Calculated mean nearest-neighbour distance and density of crystals that contain rubidium

For 11 crystals that contain rubidium we collect here the mean nearest-neighbour distance and density, obtained from calculations with PET-OMat-S in UPET 0.3.1. It should be kept in mind that the mean atomic mass follows from the formula alone and is not a computed result.

| crystal | mean nearest-neighbour distance (Å) | mean atomic mass (u) | density (g/cm³) |
|---|---|---|---|
| Rb5Sr2Bi3 (I4/mmm) | 3.74 | 123.0 | 4.14 |
| Rb2Mg2BiSb (P4mm) | 3.25 | 91.7 | 4.23 |
| RbBiS2 (R-3m) | 2.99 | 89.6 | 5.06 |
| RbLaSn2S6 (P4/mmm) | 2.73 | 65.4 | 4.23 |
| CsRbGa2S4 (C2) | 2.64 | 60.8 | 3.17 |
| RbInCuN2 (P-4m2) | 2.35 | 58.4 | 4.78 |
| CsRbCd2F6 (Fm-3m) | 2.45 | 55.7 | 4.97 |
| Rb2TiCu2S4 (P4_2/mcm) | 2.57 | 52.7 | 3.71 |
| Rb2HfF6 (P-3m1) | 2.23 | 51.5 | 4.65 |
| RbGaO2 (Fd-3m) | 2.25 | 46.8 | 4.11 |
| RbKCa2F6 (Fm-3m) | 2.44 | 31.9 | 2.91 |

There is a general tendency for the mean nearest-neighbour distance to be larger where the mean atomic mass is higher. A counterexample is provided by RbInCuN2 and Rb2TiCu2S4. With a mean atomic mass of 58.4 u, RbInCuN2 lies above Rb2TiCu2S4 at 52.7 u, but its mean nearest-neighbour distance, at 2.35 Å, is smaller than the 2.57 Å found for Rb2TiCu2S4.